Density and mean nearest-neighbour distance of crystals that contain cadmium

We ran PBEsol calculations in GPAW 26.7.0 for 11 crystals that contain cadmium, and the table gives their density and mean nearest-neighbour distance.

```
crystal     structure  density (g/cm³)  mean nearest-neighbour distance (Å)
K2ZnCdAs2       P-6m2              4.1                                 2.86
CdCl2            Pbcn              4.3                                 2.59
Mg2CdGe3O6         Cm              4.7                                 1.95
CdSnP2          P-4m2              4.9                                 2.53
Cd4SeS3            Cm              5.1                                 2.53
ZnCdSeS           R3m              5.1                                 2.44
Cd3Se2S          Imm2              5.4                                 2.56
Cd3Te2S          P3m1              5.6                                 2.66
CdRuAs2           R3m              6.5                                 2.40
Cd3SbAs         Pm-3m              6.6                                 2.77
Zn2CdSn         F-43m              7.6                                 2.95
```

For these crystals, the density and the mean nearest-neighbour distance show no evident connection. The largest mean nearest-neighbour distance in the table belongs to Zn2CdSn, at 2.95 Å. At the other end is Mg2CdGe3O6, with 1.95 Å.